The table lists the minimum direct gaps of 6 crystals that contain carbon, calculated with vdW-DF-cx in VASP 6.6.1. All crystal structures had been relaxed with rVV10 before these calculations. The mean atomic mass in the table was obtained from the chemical formula and was not a result of the calculations.

\begin{tabular}{lrrr}
\hline
crystal & structure & mean atomic mass (u) & minimum direct gap (eV) \\
\hline
H4CN2O & P2\_12\_12 & 8 & 5.447 \\
H4CSN2 & P2\_12\_12 & 10 & 3.536 \\
H4SeCN2 & P2\_12\_12 & 15 & 3.006 \\
TeH4CN2 & P2\_12\_12 & 21 & 1.946 \\
H6Se4C13 & P-1 & 21 & 1.630 \\
Te4H6C13 & P-1 & 29 & 1.250 \\
\hline
\end{tabular}

With 5.447 eV, H4CN2O showed the largest minimum direct gap of all entries. At the other end, the minimum direct gap of Te4H6C13 was 1.250 eV. In most cases, a higher mean atomic mass was accompanied by a smaller minimum direct gap.